Table of density and volume per atom: crystals of three elements

For 14 crystals of three elements, the density and volume per atom given here were computed at the SevenNet-l3i5 level using SevenNet 0.13.0. The mean atomic mass requires no calculation beyond the chemical formula of each crystal.

| crystal | structure | mean atomic mass (u) | density (g/cm³) | volume per atom (Å³) |
|---|---|---|---|---|
| Fe3PdN | Pm-3m | 58 | 8.30 | 11.529 |
| Fe8Co7Pt | P4/mmm | 66 | 9.81 | 11.160 |
| Ti3Al2Cu | P2/m | 44 | 4.66 | 15.496 |
| Ga3InN4 | P3m1 | 48 | 6.17 | 12.779 |
| HfWO5 | Pm | 63 | 7.33 | 14.319 |
| YMnO3 | P6_3/mmc | 38 | 4.89 | 13.042 |
| SrCa3O4 | R-3m | 34 | 3.76 | 15.020 |
| OsAsS | P2_1/c | 99 | 9.83 | 16.735 |
| HfSi2O6 | C222 | 37 | 3.54 | 17.219 |
| GeSn3O8 | Pmm2 | 46 | 6.46 | 11.922 |
| Ga5BAs6 | P3m1 | 67 | 5.07 | 22.058 |
| MnMoN2 | P-6m2 | 45 | 7.83 | 9.481 |
| Si6PbC | R3m | 48 | 4.06 | 19.831 |
| Li3InSe2 | Cmme | 49 | 2.67 | 30.459 |

Taken as a whole, the entries with a higher density show a smaller volume per atom in most cases. One departure concerns OsAsS and Ga3InN4. The density is 9.83 g/cm³ for OsAsS and 6.17 g/cm³ for Ga3InN4, while the volume per atom is 16.735 Å³ and 12.779 Å³ respectively, so the volume per atom of OsAsS is larger despite the higher density. Although OsAsS has the larger volume per atom, it is the denser of the two because its atoms are heavier on average, with a mean atomic mass of 99 u against 48 u for Ga3InN4. Density is the mean atomic mass divided by the volume per atom, so the heavier atoms account for the difference. Of the crystals in the table, 3 contain nitrogen. Their mean volume per atom is 11.263 Å³, while that of the rest is 17.024 Å³. Of all entries, Li3InSe2 shows the largest volume per atom (30.459 Å³). At the other end stands MnMoN2, with 9.481 Å³.